Table of volume per atom and density for crystals of space group Pmm2 that contain ruthenium

The table covers 12 crystals of space group Pmm2 that contain ruthenium. Their volume per atom and density were obtained from calculations with r2SCAN in VASP. No calculation is involved in the mean atomic mass. It is fixed by the formula.

| crystal | volume per atom (Å³) | mean atomic mass (u) | density (g/cm³) |
|---|---|---|---|
| Co6PdRu | 11.8 | 70.14 | 9.9 |
| TiRuMo2CN | 11.9 | 61.14 | 8.5 |
| Al4Ni2IrRu | 12.6 | 64.83 | 8.5 |
| CoRu3 | 12.9 | 90.54 | 11.7 |
| Al4NiRhRu2 | 12.9 | 58.96 | 7.6 |
| Ni3Pd2PtRu2 | 13.0 | 98.27 | 12.5 |
| RhRu3 | 13.6 | 101.53 | 12.4 |
| PtRu11 | 13.7 | 108.90 | 13.2 |
| IrRu3 | 13.7 | 123.86 | 15.0 |
| Ru5Mo3 | 14.3 | 99.15 | 11.5 |
| Ti2TaNbCu2Ru2 | 14.9 | 87.35 | 9.7 |
| Al8CuRuMo2 | 17.7 | 47.70 | 4.5 |

IrRu3 has the highest density in the table (15.0 g/cm³), and Al8CuRuMo2 has the lowest density (4.5 g/cm³). Where the mean atomic mass is higher, the density is usually higher too. RhRu3 and Ni3Pd2PtRu2 do not follow this: RhRu3 has the higher mean atomic mass (101.53 u against 98.27 u), but its density is lower (12.4 g/cm³ against 12.5 g/cm³). In the series CoRu3 11.7 g/cm³, RhRu3 12.4 g/cm³, IrRu3 15.0 g/cm³, one element moves down its group, and the density rises at each step.